Below are 11 crystals with the wurtzite structure. For each, the table gives lattice parameter c, volume per atom and minimum direct gap, calculated with vdW-DF-cx in SIESTA.

| crystal | c (Å) | volume per atom (Å³) | minimum direct gap (eV) |
|---|---|---|---|
| SiSn | 7.0390 | 27.69 | 0.2 |
| LiCl | 6.2188 | 21.43 | 5.9 |
| MgSe | 6.8565 | 27.05 | 2.7 |
| CdTe | 7.4919 | 34.33 | 0.8 |
| LiF | 4.7901 | 10.69 | 7.4 |
| ZnO | 5.2459 | 12.07 | 0.9 |
| CdS | 6.7645 | 25.28 | 1.2 |
| BeTe | 6.5699 | 22.41 | 3.4 |
| SiC | 5.0854 | 10.56 | 3.9 |
| ZnS | 6.2295 | 19.47 | 2.4 |
| BN | 4.2253 | 5.98 | 8.3 |

The largest minimum direct gap belongs to BN (8.3 eV). The smallest minimum direct gap belongs to SiSn (0.2 eV). There is a tendency here. Crystals with a larger lattice parameter c mostly show a smaller minimum direct gap.

Not every crystal fits. MgSe has a larger lattice parameter c than ZnO (6.8565 Å against 5.2459 Å), but a larger minimum direct gap (2.7 eV against 0.9 eV). By lattice parameter c, LiCl and ZnS are almost equal (6.2188 Å and 6.2295 Å). By minimum direct gap, they are not: 5.9 eV against 2.4 eV.